Computed densities of states near the Fermi level for crystals of space group P3m1

Below are densities of states near the Fermi level of 9 crystals of space group P3m1, calculated with revPBE using GPAW 26.7.0. All structures had been relaxed with rev-vdW-DF2 before these runs. Mean atomic mass comes straight from the formula, not from the calculations.

| crystal | mean atomic mass (u) | DOS within 0.2 eV of the Fermi level (states/eV per atom) |
|---|---|---|
| SiGe2C | 46.34 | 0.416 |
| V2GeSnC2 | 52.87 | 0.776 |
| CuGeSb2S5 | 60.00 | 0.474 |
| CuGeSb2Se5 | 86.06 | 0.458 |
| Sn2Te2SeS | 100.61 | 0.379 |
| Cr2PtTe4Se2 | 107.49 | 0.415 |
| CuGeSb2Te5 | 113.08 | 0.462 |
| Hf2Te2SeS | 120.54 | 0.184 |
| Pt2Te2SeS | 126.07 | 0.299 |

The density of states near the Fermi level ranges from 0.184 states/eV per atom for Hf2Te2SeS to 0.776 states/eV per atom for V2GeSnC2. A higher mean atomic mass usually goes with a lower density of states near the Fermi level.

CuGeSb2S5 breaks the pattern relative to SiGe2C, with a higher mean atomic mass (60.00 u vs 46.34 u) but a higher density of states near the Fermi level (0.474 states/eV per atom vs 0.416 states/eV per atom). CuGeSb2Te5 and Sn2Te2SeS also break the trend: CuGeSb2Te5 has the higher mean atomic mass (113.08 u against 100.61 u), yet its density of states near the Fermi level is higher (0.462 states/eV per atom against 0.379 states/eV per atom). The density of states near the Fermi level averages 0.517 states/eV per atom over the 5 crystals that contain germanium and 0.319 states/eV per atom over the rest. Down the group, the density of states near the Fermi level is not monotonic (CuGeSb2S5 0.474 states/eV per atom, CuGeSb2Se5 0.458 states/eV per atom, CuGeSb2Te5 0.462 states/eV per atom).